**Mean nearest-neighbour distance, band gap and density for a set of crystals that contain oxygen**

Consider 13 crystals that contain oxygen. For each of them, mean nearest-neighbour distance, band gap and density were calculated with PBE, using VASP, and the results are collected in the table.

<table>
<tr><th>crystal</th><th>structure</th><th>mean nearest-neighbour distance (Å)</th><th>band gap (eV)</th><th>density (g/cm³)</th></tr>
<tr><td>TaIrO4</td><td>Cmmm</td><td>2.0176</td><td>0.00</td><td>10.4</td></tr>
<tr><td>BaSrAu4O8</td><td>I-4</td><td>2.1248</td><td>1.44</td><td>8.9</td></tr>
<tr><td>LaLuO3</td><td>I4/mcm</td><td>2.2259</td><td>3.02</td><td>8.2</td></tr>
<tr><td>SrBiNO2</td><td>I4/mcm</td><td>2.2760</td><td>0.00</td><td>7.3</td></tr>
<tr><td>Co2Cu3O5</td><td>R-3m</td><td>2.0930</td><td>0.00</td><td>6.8</td></tr>
<tr><td>ZnCd3O4</td><td>Imm2</td><td>2.1795</td><td>0.00</td><td>6.4</td></tr>
<tr><td>GeTeO4</td><td>Cmmm</td><td>1.9826</td><td>0.54</td><td>6.0</td></tr>
<tr><td>Zr3SiO8</td><td>Amm2</td><td>1.9225</td><td>3.54</td><td>5.3</td></tr>
<tr><td>Mg3CdO4</td><td>C2/m</td><td>2.1332</td><td>2.24</td><td>4.8</td></tr>
<tr><td>Si3GeO8</td><td>Immm</td><td>1.7889</td><td>3.52</td><td>4.7</td></tr>
<tr><td>BeO</td><td>zinc blende</td><td>1.6578</td><td>6.84</td><td>3.0</td></tr>
<tr><td>Na4ZrCO6</td><td>C2</td><td>1.8316</td><td>3.48</td><td>2.7</td></tr>
<tr><td>TiO2</td><td>P6_3/mmc</td><td>1.8194</td><td>3.25</td><td>1.8</td></tr>
</table>

Of all entries, TaIrO4 shows the highest density (10.4 g/cm³), while TiO2 shows the lowest (1.8 g/cm³). If the rows are compared pairwise, the one with the higher density usually also has the larger mean nearest-neighbour distance. Against the tendency, TaIrO4 combines a higher density than ZnCd3O4 (10.4 g/cm³ against 6.4 g/cm³) with a mean nearest-neighbour distance that is smaller (2.0176 Å against 2.1795 Å). Volumes from PBE are usually slightly larger than measured ones, which makes the densities slightly too low.